Below are 7 point defects in crystals that contain oxygen with their change in volume per atom and maximum gap near the Fermi level. I computed every value in VASP 6.6.1 at the r2SCAN level.

```
crystal    crystal structure                      defect  change in volume (%)  max. gap near the Fermi level (eV)
Pb3O4                   Pbam  Ga-doped, cell of 28 atoms                 2.371                                 1.1
SrTiO3                I4/mcm                     4.17% N                 0.567                                 1.6
SiCO4                 I4_1md                    12.5% Ga                 5.232                                 4.0
ZnO              zinc blende  Br-doped, cell of 32 atoms                 5.203                                 1.1
Zn4GeSnO8              F-43m  Bi-doped, cell of 28 atoms                 7.844                                 1.3
LiAsO3                   R-3   N-doped, cell of 40 atoms                 0.539                                 2.2
ZrGe3O8                 Immm  Hf-doped, cell of 24 atoms                 3.649                                 2.4
```

- I find the largest change in volume per atom for Bi-doped Zn4GeSnO8 (7.844 %) and the smallest change in volume per atom for N-doped LiAsO3 (0.539 %).
- Knowing the change in volume per atom of a crystal in this table tells little about its maximum gap near the Fermi level.
- Although SiCO4 with 12.5% Ga (5.232 %) and Br-doped ZnO (5.203 %) are close in change in volume per atom, their maximum gap near the Fermi level differs clearly, with 4.0 eV for SiCO4 with 12.5% Ga against 1.1 eV for Br-doped ZnO.